Computed volume per atom and net spin moment per atom of crystals of four elements

The volume per atom and net spin moment per atom of 6 crystals of four elements were determined by PBE calculations in VASP and are presented below.

```
crystal       structure  volume per atom (Å³)  net moment per atom (μB)
MnInNiAg           P4mm                 16.19                       1.0
Cr4AsPC           P-62m                 11.51                       0.0
V3Co3AsP             C2                 12.31                       0.1
Mn2InNi4Sb         R-3m                 13.94                       1.0
Cr5In4Co10Bi       R-3m                 13.58                       0.9
Ni2Cu19Pd6Rh       P4mm                 12.78                       0.1
```

The volume per atom ranges from 11.51 Å³ for Cr4AsPC to 16.19 Å³ for MnInNiAg. Crystals with a larger volume per atom tend to have a larger net spin moment per atom. Averaged over the 3 crystals that contain indium, the volume per atom is 14.57 Å³. The other crystals average 12.20 Å³.